### Computed effective electron mass, minimum direct gap and volume per atom for a set of crystals that contain bismuth

The effective electron mass, minimum direct gap and volume per atom shown for these 13 crystals that contain bismuth are calculated values, obtained with PBEsol in GPAW.

```
crystal             electron mass (mₑ)  minimum direct gap (eV)  volume per atom (Å³)
K4CdBi2 (R-3m)                    0.17                    0.493                 45.49
CsBiTe2 (R-3m)                    0.14                    1.241                 39.61
NaBiS2 (P-6m2)                    0.24                    1.713                 29.19
LiBiTeSe (Pmn2_1)                 0.29                    1.023                 26.84
GaBiS3 (P2_1/m)                   0.40                    1.524                 25.67
Bi2SeO2 (I4/mmm)                  0.16                    1.448                 18.18
Li6BiAs (P4/mmm)                  0.36                    0.663                 16.41
SrBi2O6 (P-31m)                   0.38                    1.659                 15.95
AlBiO4 (P3_221)                   0.45                    1.286                 15.44
AlBi3O6 (R3)                      1.41                    2.328                 14.04
In3BiO6 (R3)                      0.78                    2.268                 13.52
NaTi2BiO6 (P4/mmm)                0.68                    2.344                 11.54
NaTi2BiO6 (I-42m)                 0.91                    2.190                 11.32
```

As a rule, though not without exceptions, the effective electron mass is smaller where the volume per atom is larger. The rule does not hold for every pair. NaBiS2 has a larger volume per atom than Bi2SeO2 (29.19 Å³ against 18.18 Å³), yet a larger effective electron mass (0.24 mₑ against 0.16 mₑ). Splitting the table helps: the 7 entries that contain oxygen average 14.28 Å³ in volume per atom, the remaining ones 30.54 Å³. No other crystal in the table reaches the volume per atom of K4CdBi2, 45.49 Å³, and none falls below that of NaTi2BiO6 (I-42m), 11.32 Å³.